Using VASP 6.6.1 with r2SCAN, the mean nearest-neighbour distance, density and density of states near the Fermi level were calculated for 9 crystals of space group Pm. The table below shows what came out. The column with the mean atomic mass is different from the others, because it depends only on the formula and not on any calculation.

| crystal | mean nearest-neighbour distance (Å) | density (g/cm³) | DOS within 0.2 eV of the Fermi level (states/eV per atom) | mean atomic mass (u) |
|---|---|---|---|---|
| Pt2WMo | 2.740 | 18.13 | 0.713 | 167.49 |
| Bi2Sb2Te3Se3 | 2.769 | 6.72 | 0.144 | 128.12 |
| CoNi3SiPb3 | 2.415 | 10.78 | 0.465 | 110.59 |
| Pt3WSi4 | 2.451 | 12.16 | 0.399 | 110.18 |
| Ni3CuAg2Sn2 | 2.582 | 9.75 | 0.466 | 86.60 |
| Al2Ni2Cu3Ag3 | 2.552 | 8.27 | 0.484 | 68.56 |
| GaIn3AsN3 | 2.149 | 6.42 | 0.103 | 66.39 |
| Nb3WC2N2 | 2.199 | 9.78 | 0.366 | 64.32 |
| Co2NiPtSi4 | 2.279 | 8.04 | 0.214 | 60.50 |

There is a tendency in the table: where the density of states near the Fermi level is higher, the density is usually higher as well. It is a tendency, not a strict law, so some crystals may not follow it. Al2Ni2Cu3Ag3 does not follow this pattern. Its density of states near the Fermi level of 0.484 states/eV per atom is higher than the 0.399 states/eV per atom of Pt3WSi4, yet its density, 8.27 g/cm³, is lower than that of Pt3WSi4 (12.16 g/cm³). It helps to compare groups. Among the 3 crystals that contain tungsten, the density averages 13.36 g/cm³, whereas the remaining crystals average 8.33 g/cm³.